Computed values of density, mean nearest-neighbour distance and band gap in crystals that contain tellurium

Each row of the table is one of 12 crystals that contain tellurium. The columns hold density, mean nearest-neighbour distance and band gap. These were obtained from calculations with HSE06 in VASP 6.6.1.

| crystal | structure | density (g/cm³) | mean nearest-neighbour distance (Å) | band gap (eV) |
|---|---|---|---|---|
| Bi2TeO2 | I4/mmm | 9.6 | 2.55 | 0.31 |
| Ga3CuAs2Te2 | P-4m2 | 5.6 | 2.51 | 0.90 |
| PdTe | rock salt | 9.1 | 2.77 | 0.00 |
| AlGaTeS2 | P4_3 | 3.7 | 2.34 | 3.25 |
| MnCdTe2 | P-4m2 | 5.2 | 2.79 | 1.60 |
| Mg4TeSe3 | Pm-3m | 4.4 | 2.79 | 2.00 |
| In2TeSe | Fmmm | 5.8 | 2.89 | 0.37 |
| MgTe | wurtzite | 3.7 | 2.80 | 3.30 |
| ZnTe | rock salt | 6.8 | 2.87 | 0.00 |
| GaInTe2 | I4/mcm | 5.9 | 2.84 | 0.20 |
| KLiZnTe2 | I-4m2 | 4.2 | 2.93 | 2.36 |
| Ge3PbTe4 | Cm | 6.6 | 2.85 | 0.88 |

The density and the band gap mostly move in opposite directions. Where the density is higher, the band gap is usually smaller. The tendency does not hold for every pair. For Bi2TeO2, the density is higher than for ZnTe (9.6 g/cm³ and 6.8 g/cm³), but the band gap is larger (0.31 eV and 0.00 eV).